Crystals of space group P4mm that contain silver: computed Young's modulus, maximum zone-centre phonon frequency without LO shift and lattice parameter a

This table holds 11 crystals of space group P4mm that contain silver. Its columns give the Young's modulus, maximum zone-centre phonon frequency without LO shift and lattice parameter a. All values came from PET-OMAD-S calculations in UPET.

```
crystal	Young's modulus (GPa)	max. phonon at Γ, no LO shift (cm⁻¹)	a (Å)
TiAlAg2	115.1	305.5	2.86
Hf2CdAg	112.9	157.8	3.11
Ti2CuAg	147.9	301.9	3.16
Mg3Ag13	101.7	229.9	4.07
InAg9AuSn	78.7	161.5	4.14
La2Al6AgAu	101.4	336.4	4.27
BaTiAg2Sb4	48.1	198.7	4.28
BaNbAg2Sb4	36.7	174.1	4.28
BaHfAg2Sb4	65.3	153.2	4.30
BaZrAg2Sb4	68.8	162.4	4.31
BaScAg2Sb4	58.9	174.5	4.33
```

Lattice parameter a and Young's modulus tended to move in opposite directions. A larger lattice parameter a usually came with a lower Young's modulus. The tendency failed for BaZrAg2Sb4 and BaTiAg2Sb4. BaZrAg2Sb4 had a larger lattice parameter a (4.31 Å against 4.28 Å). But its Young's modulus of 68.8 GPa was higher than the 48.1 GPa of BaTiAg2Sb4.

Likewise, BaScAg2Sb4 did not follow the pattern when set against BaNbAg2Sb4. Its lattice parameter a was larger: 4.33 Å compared with 4.28 Å. Its Young's modulus was nevertheless higher: 58.9 GPa compared with 36.7 GPa. Among the crystals that contain antimony, 5 in all, the Young's modulus averaged 55.6 GPa. The remaining crystals averaged 109.6 GPa. La2Al6AgAu and BaNbAg2Sb4 had nearly the same lattice parameter a, 4.27 Å and 4.28 Å. Their Young's modulus differed clearly: 101.4 GPa against 36.7 GPa. Of all the crystals, Ti2CuAg reached the highest Young's modulus: 147.9 GPa. BaNbAg2Sb4 had the lowest Young's modulus: 36.7 GPa.